Consider the following 11 crystals of space group P6_3/mmc. Their volume per atom and minimum direct gap were calculated using the unnamed code at the r2SCAN+D3(BJ) level, and the results are given in the table. The mean atomic mass column is obtained from the formula alone, not from the computed results.

```
crystal  volume per atom (Å³)  mean atomic mass (u)  minimum direct gap (eV)
InTe                    36.11                   121                      0.8
SnS2                    22.74                    61                      0.6
WSe2                    20.52                   114                      1.6
MoSe2                   20.47                    85                      1.5
LiCuS                   14.16                    34                      1.4
InCuO2                  13.53                    53                      1.2
CuScO2                  12.57                    35                      2.6
NaTaO2                  10.68                    59                      2.0
AlCuO2                   9.78                    31                      2.8
AlN                      9.61                    20                      4.1
MgMoN2                   9.53                    37                      1.8
```

Crystals with a larger minimum direct gap tend, on the whole, to have a smaller volume per atom. Compare WSe2 with InCuO2. The minimum direct gap of WSe2 is larger (1.6 eV against 1.2 eV), while its volume per atom is larger (20.52 Å³ against 13.53 Å³).

A further case runs against the trend. For CuScO2 the minimum direct gap is 2.6 eV and for MgMoN2 it is 1.8 eV, so CuScO2 has the larger minimum direct gap. Even so, the volume per atom of CuScO2, 12.57 Å³, is larger than the 9.53 Å³ of MgMoN2. Taking the 4 crystals that contain oxygen on their own, we find a mean volume per atom of 11.64 Å³. For the remainder the mean is 19.02 Å³. Looking down the volume per atom column, the values run from 9.53 Å³ for MgMoN2 up to 36.11 Å³ for InTe.